Crystals of space group Pnma that contain oxygen and their mean nearest-neighbour distance, minimum direct gap and formation energy

We look at the mean nearest-neighbour distance, minimum direct gap and formation energy of 11 crystals of space group Pnma that contain oxygen. The numbers are calculated, not measured. The method is r2SCAN, and the program is the unnamed code. Unlike the other columns, the mean atomic mass is not computed. It is taken from the formula.

```
crystal,mean nearest-neighbour distance (Å),mean atomic mass (u),minimum direct gap (eV),formation energy (eV/atom)
SnTeO5,1.83,46.6,0.18,-1.0304
Sr3SiO,2.68,61.4,0.58,-1.4905
In2O3,2.13,55.5,0.93,-1.6262
SnSO5,1.59,33.0,1.53,-1.4047
LiTaO3,1.92,47.2,3.20,-2.8385
BiBrO,2.46,101.6,3.31,-1.2180
La3NbO7,2.16,56.5,3.46,-3.5803
Ba2SnO4,2.12,65.3,3.52,-2.4596
LaLuO3,2.24,72.4,4.65,-3.7898
Ba2GeO4,2.00,58.8,5.00,-2.7161
Ba2SiO4,1.93,52.4,5.40,-3.2641
```

- The range of the minimum direct gap runs from 0.18 eV for SnTeO5 to 5.40 eV for Ba2SiO4.
- Look at the formation energy and the minimum direct gap side by side. Where the formation energy is higher, the minimum direct gap is mostly smaller.
- One exception is BiBrO against In2O3. BiBrO has the higher formation energy (−1.2180 eV/atom against −1.6262 eV/atom). Yet its minimum direct gap is larger: 3.31 eV against 0.93 eV.